For 15 films that contain ruthenium I calculated the surface energy and mean nearest-neighbour distance with PBEsol, running the calculations in the unnamed code. The results are in the table that follows.

| crystal | crystal structure | film | surface energy (J/m²) | mean nearest-neighbour distance (Å) |
|---|---|---|---|---|
| NiRuGe2(001) | P2_1 | 9.5 Å | 2.1 | 2.382 |
| RuWN(100) | P4/nmm | 5.6 Å | 2.6 | 2.038 |
| PdRuGe2(100) | P2_1 | 4.8 Å | 1.1 | 2.472 |
| Al3NiRu(100) | I4mm | 7.6 Å | 2.5 | 2.460 |
| RuB2(100) | Pmmn | 14.2 Å | 2.9 | 1.903 |
| Al2NiRu(110) | P4/mmm | 8.4 Å | 2.2 | 2.478 |
| Al5CoRu4(110) | P4/mmm | 4.2 Å | 2.6 | 2.495 |
| Al3CoRu2(100) | Cmmm | 6.2 Å | 2.5 | 2.506 |
| Nb7Ru(100) | I4/mmm | 9.1 Å | 2.5 | 2.695 |
| NiRuSi2(100) | Pmn2_1 | 9.0 Å | 2.3 | 2.300 |
| TiRu2Si(110) | Heusler | 14.7 Å | 2.8 | 2.535 |
| Co3Ru2Si5(110) | P4/mmm | 6.1 Å | 1.4 | 2.365 |
| V2Ru3Ge2(11-20) | R3m | 4.1 Å | 2.2 | 2.363 |
| IrRuSiGe(110) | P4mm | 4.1 Å | 1.7 | 2.518 |
| FeRu2Pb(110) | Heusler | 11.0 Å | 1.7 | 2.590 |

Knowing the surface energy of a crystal in this table tells me little about its mean nearest-neighbour distance. Of all the crystals here, RuB2(100) has the highest surface energy (2.9 J/m²), while PdRuGe2(100) has the lowest (1.1 J/m²). If I take the 4 crystals that contain germanium, their surface energies average 1.8 J/m². For the rest of the table the average is 2.4 J/m².